Computed effective hole mass, mean nearest-neighbour distance and effective electron mass of selected sheets that contain selenium

This table gives calculated values of the effective hole mass, mean nearest-neighbour distance and effective electron mass for 17 sheets that contain selenium. All calculations were carried out with PBEsol in GPAW 26.7.0.

| crystal | hole mass (mₑ) | mean nearest-neighbour distance (Å) | electron mass (mₑ) |
|---|---|---|---|
| ScGeBiSe4 | 0.36 | 2.738 | 0.229 |
| ScGe2SbSe5 | 0.25 | 2.726 | 0.296 |
| ScSbSe3 | 0.37 | 2.706 | 0.190 |
| In2TeSe | 0.21 | 2.698 | 0.168 |
| ZrSe2 | 0.16 | 2.673 | 0.327 |
| ZrHfSe4 | 0.16 | 2.662 | 0.296 |
| GaIn3Te2Se2 | 0.24 | 2.632 | 0.185 |
| CdSnSe2 | 0.67 | 2.621 | 0.305 |
| AlGaIn4Te3Se3 | 0.26 | 2.582 | 0.146 |
| GaIn2Se3 | 3.13 | 2.545 | 0.169 |
| Al2TeSe | 0.22 | 2.519 | 0.433 |
| AlGa2In3Se6 | 2.73 | 2.512 | 0.176 |
| Ga2TeSe | 0.18 | 2.504 | 0.153 |
| PtSe2 | 3.35 | 2.500 | 0.281 |
| Ga8Te3Se5 | 0.22 | 2.487 | 0.182 |
| Ga8TeSe5S2 | 0.24 | 2.429 | 0.191 |
| B2SeC | 0.25 | 1.736 | 0.418 |

The effective hole mass and the effective electron mass do not appear to be related in any clear way for these crystals.